This table covers 12 crystals of space group Amm2. It shows longitudinal speed of sound, lattice parameter c and lattice parameter b. These were computed with Stillinger-Weber, using LAMMPS.

```
crystal       longitudinal speed of sound (km/s)  c (Å)  b (Å)
ZnCd3Te3S                                   3.75  12.47   8.78
ZnCd3Te2Se2                                 3.85  12.42   8.71
Hg4TeSe2S                                   3.06  12.24   8.67
ZnCd3TeSe3                                  4.05  12.15   8.57
Cd3HgTeSeS2                                 3.87  12.21   8.56
Zn2Cd2Te2SeS                                4.17  12.18   8.52
ZnCd3TeSe2S                                 4.18  11.99   8.51
CdHg3TeSeS2                                 3.37  12.20   8.50
Zn3CdTe2SeS                                 4.47  11.97   8.34
Zn4TeSe3                                    4.73  11.60   8.19
ZnCd3SeS3                                   4.88  11.58   8.19
Zn3CdSeS3                                   5.29  11.23   7.87
```

Sort the crystals by longitudinal speed of sound. The lattice parameter c then mostly falls along the list. So a higher longitudinal speed of sound tends to go with a smaller lattice parameter c. Compare ZnCd3Te3S with Hg4TeSe2S. ZnCd3Te3S has the higher longitudinal speed of sound: 3.75 km/s against 3.06 km/s. Its lattice parameter c is larger, though: 12.47 Å against 12.24 Å.